### Work function, density of states near the Fermi level and surface energy across films that contain zirconium, computed values

Each of the 14 films that contain zirconium in the table was calculated with PBE in CP2K 2026.2, and the columns give the work function, density of states near the Fermi level and surface energy that came out.

| crystal | crystal structure | film | work function (eV) | DOS within 0.2 eV of the Fermi level (states/eV per atom) | surface energy (J/m²) |
|---|---|---|---|---|---|
| SrZrAl2Ge2(010) | Imm2 | 4.2 Å | 3.6 | 0.66 | 0.810 |
| SrZrGaSb(010) | Amm2 | 8.4 Å | 3.5 | 0.99 | 1.018 |
| ZrTiNbN3(010) | Imm2 | 6.6 Å | 2.8 | 0.37 | 1.289 |
| ZrNbCN(110) | P4/mmm | 9.1 Å | 3.1 | 0.40 | 1.300 |
| ZrHfZn2(110) | P4mm | 8.7 Å | 3.8 | 0.85 | 1.466 |
| ZrH(101) | P4_2/mmc | 5.4 Å | 4.0 | 1.03 | 1.533 |
| Zr2CN(110) | P4/mmm | 4.7 Å | 2.8 | 0.33 | 1.576 |
| ZrPtSi2(010) | Pmn2_1 | 11.5 Å | 3.7 | 0.42 | 1.731 |
| ZrHfSi4(010) | Amm2 | 7.4 Å | 4.7 | 0.68 | 1.950 |
| ZrWSi2(010) | Pmc2_1 | 15.0 Å | 3.5 | 0.67 | 1.969 |
| ZrTa2Si6(001) | C222 | 13.4 Å | 4.3 | 0.42 | 2.381 |
| ZrTiNb2N4(010) | C2/m | 6.3 Å | 3.3 | 0.63 | 2.494 |
| Zr3NbC4(11-20) | R-3m | 6.6 Å | 3.3 | 0.39 | 3.067 |
| ZrTa2C3(001) | Immm | 4.8 Å | 4.4 | 0.67 | 3.946 |

The density of states near the Fermi level spans the range from 0.33 states/eV per atom for Zr2CN(110) to 1.03 states/eV per atom for ZrH(101). There is a tendency in the table: a larger work function mostly comes with a higher density of states near the Fermi level. An example that breaks the trend is ZrTa2Si6(001), which has a larger work function than SrZrGaSb(010) (4.3 eV and 3.5 eV) but a density of states near the Fermi level that is lower (0.42 states/eV per atom and 0.99 states/eV per atom). For the 4 crystals that contain nitrogen, the density of states near the Fermi level averages 0.43 states/eV per atom, compared with 0.68 states/eV per atom for all the others.